Below are the maximum atomic spin moment and maximum gap near the Fermi level of 16 point defects in crystals that contain iodine. These were computed, not measured. We used PBEsol as run in VASP 6.6.1.

\begin{tabular}{lrrrr}
\hline
crystal & crystal structure & defect & max. spin moment of an atom (μB) & max. gap near the Fermi level (eV) \\
\hline
BaNa4S2I2 & P4/mmm & 25\% Te & 0.3 & 2.097 \\
BaScIO2 & Cmcm & Te-doped, cell of 30 atoms & 0.4 & 2.140 \\
Na3Li3I2Cl4 & P2/m & Cl vacancy (site 1 of 2), cell of 23 atoms & 0.0 & 1.489 \\
CsI3 & Pnma & Se-doped, cell of 32 atoms & 0.2 & 1.212 \\
NaI & rock salt & 6.25\% Te & 0.4 & 2.939 \\
CaH12I2O6 & P321 & Se-doped, cell of 42 atoms & 0.4 & 2.201 \\
GaCuI4 & I-4 & Ni-doped, cell of 30 atoms & 0.8 & 0.863 \\
KI & Immm & 12.5\% Te, −2.25\% biaxial strain in the (110) plane & 0.4 & 2.998 \\
PbI2 & – & Tl-doped, sheet, cell of 36 atoms & 0.2 & 1.873 \\
Ca2AsI & P3m1 & 11.1\% Sn & 0.3 & 1.014 \\
CdI2 & – & 7.14\% S, sheet & 0.4 & 2.355 \\
CsIO3 & R3m & 25\% Si, −1.6\% biaxial strain in the (0001) plane & 0.1 & 3.321 \\
BaIF & P4/nmm & S-doped, cell of 24 atoms & 0.3 & 2.922 \\
NaAlI4 & Pnma & Mg-doped, cell of 24 atoms & 0.2 & 2.325 \\
Cs4ZrHfI12 & R-3m & I vacancy (next to 1 Hf), cell of 35 atoms & 0.2 & 1.688 \\
K2PtI6 & P4/mnc & Te-doped, cell of 36 atoms & 0.4 & 0.334 \\
\hline
\end{tabular}

CsIO3 with 25% Si had the largest maximum gap near the Fermi level in the table, 3.321 eV. Te-doped K2PtI6 had the smallest, 0.334 eV. Knowing the maximum atomic spin moment did not help to predict the maximum gap near the Fermi level here. The two were not clearly related.